Values of refractive index and formation energy for crystals of space group R-3m

Here 6 crystals of space group R-3m are listed with refractive index and formation energy. These values were calculated in VASP 6.6.1 with LDA. The column of mean atomic mass needs no calculation. The formula fixes it.

```
crystal     long-wavelength refractive index  formation energy (eV/atom)  mean atomic mass (u)
MgZnO2                                 1.979                       −2.38                    30
Cs2CdSe2O6                             1.884                       −1.56                    57
Rb2CdSe2O6                             1.839                       −1.56                    49
LiBiF4                                 1.744                       −2.67                    49
LiAlO2                                 1.741                       −2.89                    16
Cs2ICl                                 1.703                       −1.97                   107
```

In most pairs of crystals, the one with the higher mean atomic mass also has the higher formation energy. One exception is Cs2ICl. Its mean atomic mass of 107 u exceeds the 49 u of Rb2CdSe2O6. Its formation energy, −1.97 eV/atom, is nevertheless lower than the −1.56 eV/atom of Rb2CdSe2O6.